Calculation setup: PBE, code VASP 6.6.1. The table gives band gaps for 7 crystals of space group P3m1. Before these calculations, all crystal structures were relaxed with PBEsol. Mean atomic mass is fixed by composition and is listed for reference, not as a result.

```
crystal     band gap (eV)  mean atomic mass (u)
ZrSi3O8              4.56                  25.3
InBN2                0.84                  38.4
Si7Ge5               0.22                  46.6
Zn2CdHgSe4           0.21                  95.0
CoCuPt               0.00                 105.9
In3As2P              0.00                  87.5
TiNb3Al2C2           0.00                  50.6
```

There is an inverse tendency between mean atomic mass and band gap. Where the mean atomic mass is higher, the band gap is mostly smaller. The tendency breaks for Zn2CdHgSe4 and TiNb3Al2C2. Although the mean atomic mass of Zn2CdHgSe4 (95.0 u) is higher than that of TiNb3Al2C2 (50.6 u), the band gap of Zn2CdHgSe4 (0.21 eV) is larger than that of TiNb3Al2C2 (0.00 eV). Expect the PBE band gaps to be smaller than experiment, as is usual for this method.